For 13 nitrogen vacancies in crystals that contain nitrogen, the following table gives the defect formation energy and maximum gap near the Fermi level. All values were calculated with r2SCAN, using VASP 6.6.1.

```
crystal,crystal structure,defect,defect formation energy (eV),max. gap near the Fermi level (eV)
YSc3In2N6,Amm2,"N vacancy (next to 2 In, 3 Sc and 1 Y), cell of 23 atoms",2.79,0.294
NaNO3,R-3c,"N vacancy, cell of 29 atoms",2.89,1.823
Sc8Al2GaInN12,P-1,"N vacancy (site 1 of 6), cell of 23 atoms",3.06,0.654
Sr6BiSbN2,Fm-3m,"N vacancy, cell of 29 atoms",3.07,0.468
Si3Sn3N8,C2,"N vacancy (site 3 of 4), cell of 27 atoms",3.21,0.852
NaCNO,R3m,"N vacancy, cell of 51 atoms",3.62,4.425
InAlN2,I-42d,"N vacancy, cell of 31 atoms",3.70,1.891
Sc5Al3N8,P-6m2,"N vacancy (site 4 of 5), cell of 47 atoms",4.04,1.304
Sc4AlN5,R-3m,"N vacancy (site 3 of 3), cell of 39 atoms",4.30,0.315
Sc3AlN4,P2/m,"N vacancy (site 6 of 6), cell of 31 atoms",4.48,0.357
Sc5InN6,P2/m,"N vacancy (site 3 of 4), cell of 23 atoms",4.49,0.513
Sc3GaIn4N8,P3m1,"N vacancy (site 7 of 8), cell of 47 atoms",4.75,0.776
ScAl3N4,Pm-3m,"N vacancy (next to 4 Al and 2 Sc), cell of 31 atoms",4.82,1.509
```

In this table, maximum gap near the Fermi level and defect formation energy show no clear relation to each other. No crystal in the table exceeds the N vacancy in ScAl3N4 in defect formation energy, which reaches 4.82 eV there, and none falls below the N vacancy in YSc3In2N6, at 2.79 eV. Averaged over the 8 crystals that contain scandium, the defect formation energy is 4.09 eV. Over the remaining crystals it is 3.30 eV. The defects are neutral, and their energies refer to atoms exchanged with the pure elements.